The table below lists the mean nearest-neighbour distance, effective hole mass and band gap of 12 crystals that contain indium, all calculated with PBE in VASP.

```
crystal,structure,mean nearest-neighbour distance (Å),hole mass (mₑ),band gap (eV)
MgIn4CdS8,F-43m,2.5640,1.17,1.4
AlIn3P4,P3m1,2.4994,0.21,0.9
AlGaIn4P6,Pm,2.4671,0.16,0.8
Ga3In2AsP4,Imm2,2.4632,0.13,0.6
AlGa2In3P6,Pm,2.4454,0.18,1.0
Al2InP3,P3m1,2.4068,0.30,1.3
Al2Ga2InP5,Cm,2.3968,0.27,1.6
YScAlInN4,Pmm2,2.2053,0.63,1.4
ScInBi2O6,R3,2.1530,4.34,2.9
ZrIn2PbO6,R32,2.1036,2.12,1.8
Ga5InN6,R3,1.9840,0.36,1.2
InB3O6,C2,1.4543,2.72,3.2
```

The largest band gap in this table is that of InB3O6, 3.2 eV, while the smallest is that of Ga3In2AsP4, 0.6 eV. As a rule, crystals with a larger effective hole mass also have a larger band gap, though there are exceptions. Compared with Al2Ga2InP5, Ga5InN6 has the larger effective hole mass (0.36 mₑ against 0.27 mₑ), yet its band gap of 1.2 eV is smaller than the 1.6 eV of Al2Ga2InP5.

As a rule, band gaps from PBE are smaller than measured band gaps.